This entry gives the calculated shear modulus and volume per atom for 11 crystals of two elements, obtained with SevenNet-l3i5 in SevenNet 0.13.0.

| crystal | structure | shear modulus (GPa) | volume per atom (Å³) |
|---|---|---|---|
| Pt3Sn | Cu3Au type | 42.47 | 16.8 |
| ZrHf | WC type | 23.35 | 23.0 |
| WO3 | P6/mmm | 101.30 | 15.7 |
| Hf2Ag | Cmmm | 22.53 | 20.5 |
| TiCo3 | Cu3Au type | 41.28 | 11.7 |
| Nb2S5 | C2/m | 8.42 | 30.4 |
| GePb | zinc blende | 3.36 | 33.5 |
| Si3Sn5 | P-43m | 20.53 | 29.6 |
| LuS | rock salt | 29.75 | 19.5 |
| FeCu3 | P4/mmm | 46.83 | 12.0 |
| CuRu3 | P4/mmm | 89.15 | 13.6 |

A larger volume per atom generally goes along with a lower shear modulus in this table, although the trend is not strict. One exception involves WO3 and TiCo3. The volume per atom of WO3 (15.7 Å³) exceeds that of TiCo3 (11.7 Å³), while its shear modulus (101.30 GPa) is higher than that of TiCo3 (41.28 GPa). Of all entries, GePb has the largest volume per atom (33.5 Å³) and TiCo3 the smallest volume per atom (11.7 Å³).